# Crystals of space group Pmm2, calculated density and formation energy

For 7 crystals of space group Pmm2, the table lists density and formation energy as calculated at the SevenNet-0 level in SevenNet.

\begin{tabular}{lrr}
\hline
crystal & density (g/cm³) & formation energy (eV/atom) \\
\hline
Fe2CoPt3Rh2 & 14.485 & -0.12 \\
CaMgAsI & 3.037 & -0.94 \\
Al7GaN8 & 3.570 & -1.33 \\
Ti2TaNbN4 & 8.614 & -1.41 \\
K2TaNbO6 & 5.560 & -2.59 \\
KZr2BiO6 & 5.796 & -2.59 \\
CaHf2PbO6 & 8.135 & -2.97 \\
\hline
\end{tabular}

At the top end of density is Fe2CoPt3Rh2 with 14.485 g/cm³. At the bottom end is CaMgAsI with 3.037 g/cm³. There is no evident tendency linking density and formation energy among these entries.